# Elastic constant C44, bulk modulus, elastic constant C33 and elastic constant C13 of crystals of space group P3m1

For 7 crystals of space group P3m1, the elastic constant C44, bulk modulus, elastic constant C33 and elastic constant C13 given here were calculated with PBEsol, using the unnamed plane-wave code.

```
crystal	C44 (GPa)	bulk modulus (GPa)	C33 (GPa)	C13 (GPa)
AlIn2Sb2As	21.2	48.8	93	29.12
BeCd5Se3S3	15.2	58.8	108	43.16
MgHg3S4	13.5	59.0	90	43.00
Al6Sb3As2P	29.1	62.7	125	34.03
MgTiN2	1.8	188.1	409	78.78
RuMoSiC	129.1	260.5	362	271.71
Ti2VCN2	229.2	303.4	542	185.76
```

With 542 GPa, Ti2VCN2 shows the highest elastic constant C33 of the set, while MgHg3S4, with 90 GPa, shows the lowest. A tendency can be seen for the bulk modulus to be higher in those crystals whose elastic constant C33 is higher. AlIn2Sb2As and MgHg3S4 illustrate that the relation is not strict: AlIn2Sb2As has the higher elastic constant C33 of the two (93 GPa against 90 GPa), yet the lower bulk modulus (48.8 GPa against 59.0 GPa).